### Bulk modulus, Poisson's ratio and shear modulus for a set of crystals that contain cadmium

The table below lists the bulk modulus, Poisson's ratio and shear modulus of 11 crystals that contain cadmium, calculated with SevenNet-l3i5 in SevenNet.

| crystal | bulk modulus (GPa) | Poisson's ratio | shear modulus (GPa) |
|---|---|---|---|
| CdAu3P6 (C2) | 66.3 | 0.41 | 12 |
| Zn3CdO4 (P-43m) | 121.6 | 0.38 | 31 |
| ZnCdSn2O6 (R3) | 129.9 | 0.37 | 37 |
| ThCdSe3 (Cmcm) | 66.0 | 0.37 | 19 |
| Cd2HgSe2S (I-4m2) | 47.2 | 0.36 | 14 |
| ZnCdHg4Te3Se3 (Cm) | 37.6 | 0.36 | 12 |
| Al4CdSnO8 (C2/m) | 166.5 | 0.35 | 55 |
| ZnIn4CdO8 (F-43m) | 137.2 | 0.34 | 50 |
| Mg2ZnCdS4 (P4/mmm) | 75.2 | 0.30 | 35 |
| Mg4Cd3O7 (C2/m) | 138.9 | 0.30 | 65 |
| Ca2ZnCdO4 (P4/mmm) | 123.2 | 0.29 | 62 |

Of all entries, CdAu3P6 has the highest Poisson's ratio, at 0.41, while Ca2ZnCdO4 has the lowest Poisson's ratio, at 0.29. Where a crystal has a higher shear modulus than another, its Poisson's ratio is in most cases lower. A counterexample is given by Zn3CdO4 and ZnCdHg4Te3Se3. Although Zn3CdO4 has the higher shear modulus (31 GPa against 12 GPa), a higher Poisson's ratio is obtained for it (0.38 against 0.36).

Calculations of this type do not establish that the crystals can be made, and a number of them exist only on paper.